## Computed electron–phonon coupling constant and Debye temperature of crystals of the Cu3Au type

Collected below are the electron–phonon coupling constant and Debye temperature of 11 crystals of the Cu3Au type, obtained from PBEsol calculations carried out with the unnamed code.

```
crystal  electron–phonon coupling λ  elastic Debye temperature (K)
TaRh3                           0.2                            470
Al3Rh                           0.3                            431
AgMo3                           0.5                            406
ZrIr3                           0.4                            404
NiW3                            0.6                            314
YPt3                            0.3                            297
ZnPt3                           0.5                            289
Ag3Pt                           0.1                            232
LaIn3                           0.5                            231
ScIn3                           0.5                            228
AgAu3                           0.2                            174
```

No clear relation between electron–phonon coupling constant and Debye temperature emerges from this table. Of the crystals listed, TaRh3 has the highest Debye temperature, at 470 K, and AgAu3 the lowest, at 174 K.